Values of mean nearest-neighbour distance and surface energy for films that contain zinc

Listed here are the mean nearest-neighbour distance and surface energy of 12 films that contain zinc. Each value was computed with SevenNet-l3i5 in SevenNet.

```
crystal	crystal structure	film	mean nearest-neighbour distance (Å)	surface energy (J/m²)
MgZnO2(11-20)	P3m1	6.6 Å	1.93	1.095
Ca2ZnN2(100)	I4/mmm	7.1 Å	2.01	0.899
MgZn2O3(010)	Cmc2_1	17.0 Å	1.96	0.875
ZnO(10-10)	wurtzite	8.4 Å	1.93	0.841
Mg2ZnO3(010)	Immm	8.6 Å	2.12	0.747
ZnBeO2(11-20)	P3m1	8.9 Å	1.70	0.411
Zn2CdS3(100)	Cmc2_1	5.9 Å	2.33	0.375
ZnPbPN(11-20)	P3m1	3.8 Å	2.09	0.334
Zn5TeS4(100)	I-4m2	4.0 Å	2.30	0.261
Zn2Cd2Te3Se(11-20)	R3m	11.1 Å	2.65	0.203
ZnHg2Se2S(010)	Cm	8.5 Å	2.45	0.179
Zn2CdHg3Te6(010)	Cm	6.7 Å	2.71	0.111
```

Zn2CdHg3Te6(010) has the largest mean nearest-neighbour distance in the table, 2.71 Å. ZnBeO2(11-20) has the smallest mean nearest-neighbour distance, 1.70 Å. Where the mean nearest-neighbour distance is larger, the surface energy is mostly lower. An exception is Ca2ZnN2(100). It has a larger mean nearest-neighbour distance than ZnBeO2(11-20) (2.01 Å and 1.70 Å), yet a higher surface energy (0.899 J/m² and 0.411 J/m²). Compare Mg2ZnO3(010) and ZnPbPN(11-20). Their mean nearest-neighbour distance is almost equal (2.12 Å and 2.09 Å), but their surface energy is not (0.747 J/m² and 0.334 J/m²).